Computed maximum atomic spin moment and degree of spin polarisation near the Fermi level of crystals that contain iron

Using PBEsol within VASP 6.6.1, we calculated the maximum atomic spin moment and degree of spin polarisation near the Fermi level of 8 crystals that contain iron. The results are collected in the table.

| crystal | structure | max. spin moment of an atom (μB) | degree of spin polarisation (%) |
|---|---|---|---|
| GdFe2Si2 | I4/mmm | 6.81 | 1.9 |
| FeHSe2 | Cmcm | 0.54 | 20.3 |
| Fe3Ni2Re3 | Amm2 | 1.60 | 35.3 |
| Fe4CoPt5 | P4/mmm | 2.85 | 43.5 |
| FePb2 | rutile | 1.28 | 48.5 |
| Fe2Co2BC | Pm | 1.71 | 55.4 |
| Fe2Ni5Pd | Pmmm | 2.92 | 61.1 |
| Fe4Co3Ni | Cmmm | 2.68 | 72.4 |

Of all entries, GdFe2Si2 shows the largest maximum atomic spin moment, 6.81 μB, whereas the maximum atomic spin moment of FeHSe2, 0.54 μB, is the smallest. For the crystals listed, the maximum atomic spin moment shows no evident dependence on the degree of spin polarisation near the Fermi level.